Computed minimum direct gaps of crystals that contain silver

Here we have 7 crystals that contain silver, and the table gives their minimum direct gaps as we calculate them with SCAN in VASP. We take the crystal structures as relaxed beforehand with HSE06, and compute everything here on top of them. Unlike the other columns, the mean atomic mass follows from the formula rather than from the calculations.

| crystal | mean atomic mass (u) | minimum direct gap (eV) |
|---|---|---|
| ZnAgAsO4 (I-4) | 44.60 | 1.9 |
| AlAgS2 (I-42d) | 49.74 | 2.5 |
| ZnAgSbO4 (I-4) | 51.29 | 1.0 |
| NbAgN2 (R-3m) | 57.20 | 1.2 |
| AlGa3Ag4S8 (C2) | 57.76 | 1.7 |
| AlGa3Ag4Se8 (C2) | 81.21 | 0.9 |
| AlGa3Ag4Te8 (C2) | 105.53 | 0.7 |

When the mean atomic mass goes up, the minimum direct gap mostly goes down. Not every pair follows it. AlGa3Ag4S8 has a mean atomic mass of 57.76 u and ZnAgSbO4 one of 51.29 u, but the minimum direct gap of AlGa3Ag4S8 is 1.7 eV, which is larger than the 1.0 eV of ZnAgSbO4. The minimum direct gap decreases all the way along this series, where only one element moves down its group: AlGa3Ag4S8 1.7 eV, AlGa3Ag4Se8 0.9 eV, AlGa3Ag4Te8 0.7 eV. Averaging the minimum direct gap over the 3 crystals that contain gallium gives 1.1 eV. Over the remaining crystals it gives 1.6 eV. If we scan the minimum direct gap column, AlAgS2 comes out on top and AlGa3Ag4Te8 ends up at the bottom. These calculations do not tell us whether all of these crystals can be made, and some of them exist only on paper.